# Calculated outward shift of the neighbours and defect formation energy of point defects in crystals that contain titanium

For 15 point defects in crystals that contain titanium, the outward shift of the neighbours and defect formation energy were calculated with SevenNet-0 using SevenNet 0.13.0. The results are collected in the following table.

| crystal | crystal structure | defect | mean outward shift of neighbours (Å) | defect formation energy (eV) |
|---|---|---|---|---|
| TiSi2O6 | C222 | Si vacancy, cell of 35 atoms | -0.3 | 13.422 |
| Mg2TiGeO6 | R3 | Mg vacancy (site 2 of 2), cell of 39 atoms | 0.1 | 7.688 |
| TiSiC2 | P3m1 | Ti vacancy (site 3 of 4), cell of 47 atoms | 0.1 | 7.269 |
| Zr2HfTiO8 | P-42m | O vacancy (4-fold site), cell of 23 atoms | 0.0 | 5.746 |
| Ti3NbO8 | Cmmm | O vacancy (site 3 of 3), cell of 23 atoms | 0.3 | 4.854 |
| Zr3Ti4N7 | C2/m | N vacancy (site 4 of 4), cell of 41 atoms | 0.0 | 3.099 |
| TiRuO4 | P-42_1m | O vacancy (next to 2 Ru and 1 Ti), cell of 23 atoms | 0.2 | 3.030 |
| TiNbCo4 | F-43m | Ti vacancy, cell of 23 atoms | 0.0 | 2.716 |
| Ti2Pt2SiGe | P-4m2 | Pt-on-Ti antisite (site 1 of 2), cell of 24 atoms | 0.0 | 2.232 |
| Ti5Al2C3 | R-3m | Al-on-Ti antisite (site 3 of 3), cell of 40 atoms | 0.0 | 1.762 |
| Ti4CN3 | R-3m | C-on-N antisite (site 2 of 2), cell of 32 atoms | 0.0 | 1.391 |
| TiPbSO2 | P4mm | Pb vacancy, cell of 29 atoms | 0.1 | 1.185 |
| ZrHfTi2Si8 | Pm | Si vacancy (site 6 of 8), cell of 23 atoms | -0.1 | 0.959 |
| TiAl4Ni | Amm2 | Al-on-Ni antisite, cell of 36 atoms | 0.1 | 0.630 |
| ZrHfTi2O8 | I-4 | Zr-on-Ti antisite (site 2 of 2), cell of 24 atoms | 0.2 | -0.385 |

The defect formation energy and the outward shift of the neighbours do not appear to be related in any systematic way here. Defect energies are stated for neutral defects, with atoms exchanged with the pure elements.